### Point defects in crystals that contain molybdenum: distance to the site's neighbours and change in volume per atom

Below are r2SCAN results for 15 point defects in crystals that contain molybdenum. The calculations were run in the unnamed code and give the distance to the site's neighbours and change in volume per atom of each crystal.

```
crystal,crystal structure,defect,mean distance to neighbours (Å),change in volume (%)
TiMo3N4,P-6m2,"Sb-doped, cell of 32 atoms",2.3960,2.831
W3MoSi8,P2/m,6.25% In,2.7090,2.811
WMo2C3,P-6m2,"Hf-doped, cell of 24 atoms",2.2777,1.764
Mo3Si5Ge,Fmm2,"As-doped, cell of 27 atoms",2.6630,0.935
TiW2MoO8,Cm,4.17% N,1.9335,0.720
Sr2AlMoO6,Fm-3m,"Ta-doped, cell of 40 atoms",1.9807,0.670
W2MoN3,R32,"C-doped, cell of 24 atoms",2.1703,0.172
Nb3Mo13,Pm-3m,"Ti-doped, cell of 32 atoms",2.7636,0.139
GaMo2C,P6_3/mmc,"Ge-doped, cell of 32 atoms",2.8851,0.110
Mo3Ge,Pm-3n,"W-doped, cell of 32 atoms",2.8674,0.078
VMo4Si2Ge,I4/mcm,"Al-doped, cell of 32 atoms",2.6141,0.013
Mo5Si3,I4/mcm,5% V,2.4934,-0.644
TaW2Mo2N5,P-6m2,"V-doped, cell of 40 atoms",2.1484,-0.774
TaMoN2,P-6,"V-doped, cell of 36 atoms",2.1047,-0.820
W2MoSi6,Fmmm,"Cr-doped, cell of 27 atoms",2.5663,-1.258
```

Of all crystals listed, Sb-doped TiMo3N4 has the largest change in volume per atom (2.831 %). Cr-doped W2MoSi6 has the smallest change in volume per atom (-1.258 %). The data give no sign of a systematic connection between change in volume per atom and distance to the site's neighbours.